# Work function, density of states near the Fermi level and surface energy of films with (110) faces

This table lists the work function, density of states near the Fermi level and surface energy of 12 films with (110) faces, calculated with LDA in VASP.

```
crystal       crystal structure    film  work function (eV)  DOS within 0.2 eV of the Fermi level (states/eV per atom)  surface energy (J/m²)
LaMgSi(110)              I4_1md   7.7 Å                 3.6                                                        0.7                   1.09
Si2Sn(110)             I4_1/amd   5.2 Å                 4.5                                                        0.6                   1.14
NbAlRu2(110)             P4/mmm   8.7 Å                 4.8                                                        0.5                   2.58
LaNiSi(110)              I4_1md   4.4 Å                 3.2                                                        0.9                   1.37
Cu(110)                     fcc   6.2 Å                 4.7                                                        0.3                   2.06
Nb(110)                     bcc   6.9 Å                 4.9                                                        1.3                   2.43
TiNiCu(110)                I4mm   8.7 Å                 4.8                                                        0.6                   2.10
Au(110)                     fcc  11.4 Å                 5.4                                                        0.4                   1.43
VN(110)             zinc blende   7.7 Å                 4.8                                                        0.9                   1.99
AlCo(110)             CsCl type   7.9 Å                 5.1                                                        0.7                   2.54
Mo(110)                     bcc  17.6 Å                 4.9                                                        0.8                   3.30
CeTe(110)             CsCl type   5.3 Å                 3.1                                                        4.2                   0.74
```

Crystals with a larger work function tend to have a higher surface energy as well, although the relation is not strict. The tendency does not hold for Au(110) and NbAlRu2(110). Although the work function of Au(110) is larger (5.4 eV compared with 4.8 eV), its surface energy, 1.43 J/m², is lower than that of NbAlRu2(110), 2.58 J/m². The surface energy ranges from 0.74 J/m² for CeTe(110) to 3.30 J/m² for Mo(110).